## Maximum atomic spin moment and maximum gap near the Fermi level of indium-doped crystals

Below are 6 indium-doped crystals with their maximum atomic spin moment and maximum gap near the Fermi level, all computed with HSEsol using VASP 6.6.1. Relaxation of the structures had been done earlier, with PBEsol.

<table>
<tr><th>crystal</th><th>crystal structure</th><th>defect</th><th>max. spin moment of an atom (μB)</th><th>max. gap near the Fermi level (eV)</th></tr>
<tr><td>Ge2SeS</td><td>–</td><td>In-doped, sheet, cell of 32 atoms</td><td>0.3</td><td>0.687</td></tr>
<tr><td>Sn3N4</td><td>Fd-3m</td><td>In-doped, cell of 28 atoms</td><td>0.1</td><td>1.053</td></tr>
<tr><td>SiGe2Sn3N8</td><td>Pm</td><td>In-doped, cell of 28 atoms</td><td>0.2</td><td>1.442</td></tr>
<tr><td>Zn3Al2S6</td><td>R3</td><td>In-doped, cell of 33 atoms</td><td>0.3</td><td>2.278</td></tr>
<tr><td>Si2GeN4</td><td>P2_1/m</td><td>In-doped, cell of 28 atoms</td><td>0.3</td><td>4.098</td></tr>
<tr><td>Si2GeO6</td><td>C2</td><td>In-doped, cell of 36 atoms</td><td>0.2</td><td>5.489</td></tr>
</table>

No consistent trend links maximum gap near the Fermi level and maximum atomic spin moment in these data. Averaged over the 3 crystals that contain silicon, the maximum gap near the Fermi level is 3.676 eV, against 1.339 eV for the rest. No crystal in the table exceeds In-doped Si2GeO6 in maximum gap near the Fermi level (5.489 eV), and none falls below In-doped Ge2SeS (0.687 eV).